**Formation energies of crystals that contain aluminium**

I ran 6 crystals that contain aluminium through Quantum ESPRESSO at the LDA level. The table gives their formation energies. The mean atomic mass follows from the formula alone. The calculations don't give it.

```
crystal             mean atomic mass (u)  formation energy (eV/atom)
Al4InPN6 (P3m1)                    28.15                     −0.9946
AlInO3 (R32)                       37.96                     −2.5869
Sc3AlGaIn3N8 (Cm)                  43.01                     −1.0547
Al5Ni2Cu2Pt (P3m1)                 57.45                     −0.5109
Al3Ga3Sb5As (P3m1)                 81.15                     −0.1549
AlGa3Sb4 (Cm)                      90.40                     −0.1208
```

Formation energy and mean atomic mass tend to go together. Where the formation energy is higher, the mean atomic mass is usually higher too. The trend breaks for Al4InPN6 and AlInO3. Their formation energies are −0.9946 eV/atom and −2.5869 eV/atom, their mean atomic masses 28.15 u and 37.96 u. So Al4InPN6 has the higher formation energy but a lower mean atomic mass. Group the crystals by whether they contain indium. The 3 that do have a mean formation energy of −1.5454 eV/atom. The others come to −0.2622 eV/atom. The highest formation energy in the table belongs to AlGa3Sb4 (−0.1208 eV/atom). The lowest belongs to AlInO3 (−2.5869 eV/atom).